This table contains 6 crystals of space group Pmm2. Their lattice parameters a were computed with PBE+D3 in GPAW. No calculation is involved in the mean atomic mass, which is given by the formula of each crystal.

| crystal | a (Å) | mean atomic mass (u) |
|---|---|---|
| ZnCdSeS | 4.0179 | 72.2 |
| AlGaIn2As2P2 | 4.0886 | 67.3 |
| AlGaIn2As4 | 4.1810 | 78.3 |
| ZnHgTeSe | 4.2803 | 118.1 |
| GaInSbAs | 4.3270 | 95.3 |
| Al2In2BiSbAs2 | 4.4038 | 95.5 |

Crystals with a higher mean atomic mass tend to have a larger lattice parameter a as well. The tendency is not followed by ZnCdSeS and AlGaIn2As2P2. Although the mean atomic mass of ZnCdSeS is higher (72.2 u against 67.3 u), its lattice parameter a is smaller than that of AlGaIn2As2P2 (4.0179 Å against 4.0886 Å). The lattice parameter a ranges from 4.0179 Å for ZnCdSeS to 4.4038 Å for Al2In2BiSbAs2.